We calculated the band gap, effective hole mass and effective electron mass of 10 crystals of space group Pm with r2SCAN, using VASP, and collected the results in this table. Unlike the other columns, the mean atomic mass is simply worked out from each formula.

```
crystal      band gap (eV)  hole mass (mₑ)  mean atomic mass (u)  electron mass (mₑ)
AlIn3Sb4             0.449             0.1                 107.3               0.035
Bi5Sb3S12            1.494             2.3                  89.7               0.390
AlIn3As4             0.611             0.1                  83.9               0.048
Mg3Zn5Se8            2.324             0.4                  64.5               0.162
AlIn3P4              1.623             0.3                  61.9               0.136
AlGa3SbAsP2          0.630             0.2                  61.8               0.143
Sc3Ga3In2N8          1.688             0.8                  42.9               0.232
Mg3ZnSeS3            3.246             0.6                  39.2               0.234
GaInB2N4             1.047             0.5                  32.8               0.284
ZrSiGe2O8            2.113             1.6                  32.7               0.556
```

- In most cases, the crystals with a larger effective electron mass also show a larger effective hole mass.
- GaInB2N4 doesn't follow this tendency: its effective electron mass is larger than that of Sc3Ga3In2N8 (0.284 mₑ against 0.232 mₑ), yet its effective hole mass is smaller (0.5 mₑ against 0.8 mₑ).
- The 4 crystals that contain aluminium have a mean effective hole mass of 0.2 mₑ, the others one of 1.0 mₑ.